We calculated the Young's modulus, mean nearest-neighbour distance and elastic constant C33 of 11 crystals of space group P-6m2 with PET-OMat-S, using UPET 0.3.1. The results are collected in the table. These calculations said nothing about whether each crystal can be made. Some are known only on paper.

| crystal | Young's modulus (GPa) | mean nearest-neighbour distance (Å) | C33 (GPa) |
|---|---|---|---|
| WMo2C3 | 588 | 2.201 | 874.8 |
| Cr2W3N5 | 238 | 2.122 | 570.0 |
| Hf2W2CN3 | 383 | 2.243 | 569.1 |
| Y2MgC2 | 64 | 2.334 | 245.0 |
| ZnCo4Pb | 81 | 2.407 | 232.9 |
| ZrTi6CrC4 | 122 | 2.244 | 219.6 |
| V2CuAuTe4 | 21 | 2.582 | 180.0 |
| AgAu2Sb | 31 | 2.803 | 141.4 |
| La2ZnP2Te | 17 | 2.639 | 82.7 |
| Y2MgTiS6 | 52 | 2.512 | 71.6 |
| Cs2ZrPCl | 20 | 3.095 | 43.3 |

Of the crystals in the table, Cs2ZrPCl had the largest mean nearest-neighbour distance (3.095 Å) and Cr2W3N5 the smallest mean nearest-neighbour distance (2.122 Å). There was a general trend in the table for the mean nearest-neighbour distance to be smaller when the Young's modulus was higher. An exception to this was found in WMo2C3 compared with Cr2W3N5: 588 GPa against 238 GPa for the Young's modulus, which is higher for WMo2C3, but 2.201 Å against 2.122 Å for the mean nearest-neighbour distance, which is larger for WMo2C3.